**Computed substitution energy, maximum gap near the Fermi level, distance to the site's neighbours and change in volume per atom for a set of point defects in crystals that contain aluminium**

Listed below are 7 point defects in crystals that contain aluminium together with their substitution energy, maximum gap near the Fermi level, distance to the site's neighbours and change in volume per atom, as calculated with PBEsol in VASP.

<table>
<tr><th>crystal</th><th>crystal structure</th><th>defect</th><th>substitution energy (eV)</th><th>max. gap near the Fermi level (eV)</th><th>mean distance to neighbours (Å)</th><th>change in volume (%)</th></tr>
<tr><td>AlPO4</td><td>C222_1</td><td>Pb-doped, cell of 24 atoms</td><td>6.5</td><td>4.3</td><td>2.2127</td><td>6.228</td></tr>
<tr><td>Al2Ga3InN6</td><td>P3m1</td><td>Hg-doped, cell of 48 atoms</td><td>4.7</td><td>1.0</td><td>2.2035</td><td>1.509</td></tr>
<tr><td>GaAl3As4</td><td>P-43m</td><td>Be-doped, cell of 32 atoms</td><td>0.9</td><td>1.3</td><td>2.2758</td><td>-1.730</td></tr>
<tr><td>MgZnAl4O8</td><td>F-43m</td><td>Ge-doped, cell of 28 atoms</td><td>5.7</td><td>3.0</td><td>2.0567</td><td>2.824</td></tr>
<tr><td>AlGaIn2N4</td><td>P3m1</td><td>Sn-doped, cell of 32 atoms</td><td>3.2</td><td>0.3</td><td>2.1332</td><td>2.860</td></tr>
<tr><td>Al4CO4</td><td>Cmc2_1</td><td>N-doped, cell of 36 atoms</td><td>5.0</td><td>2.8</td><td>1.8835</td><td>0.543</td></tr>
<tr><td>Al2GaN3</td><td>I4/mmm</td><td>S-doped, cell of 30 atoms</td><td>3.7</td><td>1.6</td><td>2.2738</td><td>6.371</td></tr>
</table>

As a rule, crystals with a larger maximum gap near the Fermi level also tend to have a higher substitution energy, though the tendency is not strict. Compare Be-doped GaAl3As4 with Hg-doped Al2Ga3InN6. Although Be-doped GaAl3As4 has the larger maximum gap near the Fermi level (1.3 eV versus 1.0 eV), its substitution energy of 0.9 eV is lower than that of Hg-doped Al2Ga3InN6, which is 4.7 eV. The 3 crystals that contain oxygen have a mean maximum gap near the Fermi level of 3.4 eV, the others one of 1.1 eV. Of the crystals in the table, Pb-doped AlPO4 has the largest maximum gap near the Fermi level, at 4.3 eV, and Sn-doped AlGaIn2N4 the smallest, at 0.3 eV.

Here the defects carry no charge, and their energies assume that atoms are exchanged with the pure elements.